We report the electron affinity, mean nearest-neighbour distance, minimum direct gap and ionisation energy of 12 films with (110) faces, calculated at the PBEsol level with VASP.

```
crystal         crystal structure                     film  electron affinity (eV)  mean nearest-neighbour distance (Å)  minimum direct gap (eV)  ionisation energy (eV)
BaO2(110)                  I4/mmm                   16.0 Å                     1.1                                 1.87                     2.10                   3.210
CdS(110)                        –   10 Å, S at the surface                     4.4                                 2.48                     1.55                   5.952
Mg2ZnSnO4(110)               I4mm                   10.9 Å                     2.9                                 2.02                     1.72                   4.601
Na2Li3I5(110)                   –  10 Å, Na at the surface                     1.9                                 2.94                     3.21                   5.083
BeTe(110)             zinc blende                    6.0 Å                     4.4                                 2.38                     1.73                   5.443
ZnS(110)              zinc blende                   13.3 Å                     3.7                                 2.29                     2.32                   6.019
HfTiO4(110)                I4_1md                    4.7 Å                     4.0                                 1.85                     3.85                   7.839
Sc2Ga3N5(110)                   –   8 Å, Sc at the surface                     2.5                                 2.07                     0.60                   3.098
Na3BrCl2(110)              I4/mmm                   11.4 Å                     1.9                                 2.80                     4.69                   6.533
SiCO4(110)                 C222_1                    4.4 Å                     2.3                                 1.43                     6.43                   8.576
InAs(110)             zinc blende                   10.9 Å                     4.2                                 2.62                     0.63                   4.869
InAgS2(110)                 I-42d                    8.2 Å                     4.6                                 2.43                     1.23                   5.844
```

A larger minimum direct gap is, for the most part, accompanied by a higher ionisation energy. BaO2(110) and InAgS2(110) run counter to this tendency. The minimum direct gap of BaO2(110) (2.10 eV) exceeds that of InAgS2(110) (1.23 eV), whereas the ionisation energy of BaO2(110) (3.210 eV) is lower than that of InAgS2(110) (5.844 eV).